### Table of Debye temperature and lattice parameter a: crystals with the half-Heusler structure

For each of 9 crystals with the half-Heusler structure, the table lists the Debye temperature and lattice parameter a. These are computed values, obtained with LDA as implemented in ABINIT.

```
crystal  elastic Debye temperature (K)   a (Å)
LiZnN                           694.67  4.7841
NbFeAs                          482.84  5.5925
LiZnP                           523.48  5.5967
ZrCoP                           500.18  5.5981
ZrCoAs                          453.04  5.7218
LiZnAs                          401.66  5.7944
LiAgS                           289.71  5.8212
NbFeBi                          305.63  5.9662
LiCdBi                          182.25  6.7076
```

On the whole, a higher Debye temperature goes together with a smaller lattice parameter a in this table. One exception is LiZnP. Its Debye temperature is higher than that of NbFeAs (523.48 K against 482.84 K), and still its lattice parameter a, at 5.5967 Å, is larger than that of NbFeAs, at 5.5925 Å. The Debye temperature ranges from 182.25 K for LiCdBi to 694.67 K for LiZnN. Averaged over the 3 crystals that contain zinc, the Debye temperature is 539.94 K. The remaining crystals give a mean of 368.94 K. The Debye temperature falls throughout the series LiZnN 694.67 K, LiZnP 523.48 K, LiZnAs 401.66 K, in which one element is taken from one row further down the same group each time.